### The band gap and mean nearest-neighbour distance of films with (110) faces that contain rubidium

Here we summarize PBEsol calculations in GPAW 26.7.0 of the band gap and mean nearest-neighbour distance for 11 films with (110) faces that contain rubidium.

```
crystal         crystal structure                     film  band gap (eV)  mean nearest-neighbour distance (Å)
CsRbCl2(110)               P4/mmm                   13.5 Å          4.610                               3.3011
RbKCl2(110)                     –   9 Å, Rb at the surface          4.407                               3.0901
RbCl(110)               CsCl type                    8.2 Å          4.233                               3.3390
Rb2IBr(110)                P4/mmm                   10.6 Å          4.038                               3.4663
Cs2RbI3(110)               I4/mmm                    3.8 Å          3.917                               3.7163
RbBr(110)               rock salt                   14.5 Å          3.792                               3.3587
Rb2Na3I5(110)                   –  11 Å, Rb at the surface          3.231                               3.2012
RbI(110)                CsCl type                   12.3 Å          3.201                               3.7284
Rb2Se3(110)                Cmc2_1                   12.5 Å          0.922                               2.7837
Rb2Ag5Br7(110)                  –  14 Å, Rb at the surface          0.844                               2.8417
CsRb2(110)                      –   8 Å, Rb at the surface          0.000                               4.9050
```

In this table, CsRbCl2(110) has the largest band gap, at 4.610 eV, and CsRb2(110) the smallest, at 0.000 eV. We see no clear trend linking the band gap to the mean nearest-neighbour distance in this set. Taking only the 3 crystals that contain chlorine, the mean band gap is 4.417 eV. The remaining crystals average 2.493 eV.